## Point defects in crystals that contain oxygen, calculated outward shift of the neighbours and gap between filled and empty levels

This record gives calculated outward shift of the neighbours and gap between filled and empty levels for 12 point defects in crystals that contain oxygen. The calculations were run in VASP with PBEsol.

```
crystal,crystal structure,defect,mean outward shift of neighbours (Å),gap between filled and empty levels (eV)
ZnAl4CdO8,Cm,"Al vacancy (site 2 of 4), cell of 27 atoms",0.243,0.00
TaV2SbO10,P4,"Sb-on-V antisite, cell of 28 atoms",0.170,1.88
Li4GeO4,Cmcm,"O vacancy (site 2 of 2), cell of 35 atoms",0.074,3.10
MgSiO3,Pnma,"Si-on-Mg antisite, cell of 40 atoms",0.079,2.78
LiIO3,P6_3,"Li vacancy, cell of 29 atoms",0.130,0.00
GaInO3,R3c,"In-on-Ga antisite, cell of 40 atoms",0.116,1.71
LiAg3O2,Ibam,"Ag vacancy (4-fold site), cell of 23 atoms",0.261,0.00
HfSnO4,I4_1md,"Hf-on-Sn antisite, cell of 24 atoms",-0.003,2.53
Al2SiO5,P-1,"Al vacancy (site 4 of 4), cell of 31 atoms",0.151,0.00
Al2O3,R-3c,"O vacancy, cell of 39 atoms",-0.042,4.05
K2TaNbO6,P4/mmm,"Nb-on-Ta antisite, cell of 40 atoms",-0.002,1.56
GaIn3Cu4O8,P-3m1,"Cu vacancy (site 2 of 2), cell of 47 atoms",0.088,0.00
```

In most cases, the crystals with the larger gap between filled and empty levels showed the smaller outward shift of the neighbours. Against the tendency, the Sb-on-V antisite in TaV2SbO10 shows a larger gap between filled and empty levels than the Cu vacancy in GaIn3Cu4O8 (1.88 eV vs. 0.00 eV), while its outward shift of the neighbours is larger (0.170 Å vs. 0.088 Å).